For 6 crystals that contain selenium, the density of states near the Fermi level and Fermi velocity were calculated with PBEsol, using FLEUR MaX-R8.1, and are listed below. Structural relaxation was done in advance, with rev-vdW-DF2.

```
crystal   structure  DOS within 0.2 eV of the Fermi level (states/eV per atom)  mean Fermi velocity (×10⁵ m/s)
MnFeTeSe       Pmm2                                                       0.53                             3.5
HgSnTeSe        R3m                                                       0.41                             7.6
TaSe2     CdI2 type                                                       0.51                             5.4
CrTeSe         P3m1                                                       0.52                             4.4
PdPtSe2         R3m                                                       0.55                             6.3
FeCuTeSe       Pmm2                                                       0.84                             2.5
```

Ordering the crystals by density of states near the Fermi level shows that the Fermi velocity is generally lower where the density of states near the Fermi level is higher. PdPtSe2 and CrTeSe depart from this tendency. The density of states near the Fermi level of PdPtSe2 is higher (0.55 states/eV per atom against 0.52 states/eV per atom), but its Fermi velocity is higher (6.3 ×10⁵ m/s against 4.4 ×10⁵ m/s). HgSnTeSe shows the highest Fermi velocity in the table, 7.6 ×10⁵ m/s. The lowest Fermi velocity, 2.5 ×10⁵ m/s, belongs to FeCuTeSe.